Using TPSS in VASP, minimum direct gaps were calculated for 13 crystals that contain tungsten, and the table gives the results. The crystal structures were relaxed beforehand with another method, PBEsol. The mean atomic mass needs no calculation of the crystal, since the formula fixes it.

```
crystal,structure,mean atomic mass (u),minimum direct gap (eV)
MgWO4,I4_1/amd,45.4,4.5
Sr2MgWO6,I4/m,47.9,3.2
Sr2MgWO6,Fm-3m,47.9,3.1
ZnCdW2O8,P2,56.1,3.0
WO3,ReO3 type,58.0,1.6
WO3,P2_1/c,58.0,1.4
WO3,P6/mmm,58.0,1.3
W2MoO9,Cmmm,50.6,1.0
WSnO5,Pm,54.6,1.0
WO3,P4/ncc,58.0,1.0
W2MoO9,P-3m1,50.6,0.6
WO3,P4/nmm,58.0,0.5
CrW2MoO12,Imm2,44.2,0.4
```

MgWO4 shows the largest minimum direct gap here (4.5 eV), CrW2MoO12 the smallest (0.4 eV). In this table the minimum direct gap and the mean atomic mass show no clear relation. On average, the minimum direct gap is 3.6 eV for the 3 crystals that contain magnesium and 1.2 eV for the others.